Listed below are the volume per atom and density of 7 crystals that contain aluminium, as obtained from calculations at the PBE level with the unnamed code. The mean atomic mass is determined by the formula of each crystal and is therefore independent of the calculations.

```
crystal     structure  volume per atom (Å³)  mean atomic mass (u)  density (g/cm³)
Al7C            Fm-3m                 24.82                  25.1              1.7
Al3B2N         P4/mmm                 12.80                  19.4              2.5
YAlSe3         P4/mmm                 28.02                  70.6              4.2
Ti2Al3N5         R-3m                  8.94                  24.7              4.6
ScAl2Sb2As     P6/mmm                 23.31                  69.6              5.0
LaAl2Sb2        P-3m1                 28.13                  87.3              5.2
Ta3NbAl16          P1                 16.45                  53.4              5.4
```

Of all entries, LaAl2Sb2 has the largest volume per atom and Ti2Al3N5 the smallest volume per atom, at 28.13 Å³ and 8.94 Å³ respectively. On the whole, a larger volume per atom is accompanied by a higher mean atomic mass. One departure from the trend concerns Al7C and ScAl2Sb2As. With 24.82 Å³ against 23.31 Å³, Al7C has the larger volume per atom, but its mean atomic mass (25.1 u) is lower than that of ScAl2Sb2As (69.6 u).